Listed here are formation energy and Young's modulus for 17 crystals of space group Pm-3m that contain hydrogen. The values were obtained from calculations with PBEsol in VASP. The mean atomic mass was obtained from the formula, not from the calculations.

| crystal | formation energy (eV/atom) | Young's modulus (GPa) | mean atomic mass (u) |
|---|---|---|---|
| NaLi3H4 | -0.332 | 75 | 6 |
| Li4H3Cl | -0.680 | 71 | 8 |
| Mg3H3N | -0.497 | 170 | 13 |
| Na4H3Cl | -0.552 | 42 | 16 |
| Li4H3I | -0.345 | 47 | 20 |
| Ti3NbH8 | -0.531 | 27 | 20 |
| Mg3AsH3 | -0.053 | 85 | 22 |
| K4H3Cl | -0.627 | 26 | 24 |
| Na4HCl3 | -1.391 | 39 | 25 |
| RbK3H4 | -0.204 | 25 | 26 |
| Na4H3I | -0.300 | 30 | 28 |
| Mg3SbH3 | 0.230 | 63 | 28 |
| K4HCl3 | -1.523 | 25 | 33 |
| K4HBr3 | -1.404 | 21 | 50 |
| Na4HI3 | -1.003 | 24 | 59 |
| Cs3RbH4 | -0.189 | 19 | 61 |
| K4HI3 | -1.199 | 17 | 67 |

Where the mean atomic mass is higher, the Young's modulus is usually lower. Not all crystals follow this pattern. For Mg3SbH3, the mean atomic mass is 28 u and thus higher than the 20 u of Ti3NbH8, while the Young's modulus of Mg3SbH3 (63 GPa) is higher than that of Ti3NbH8 (27 GPa).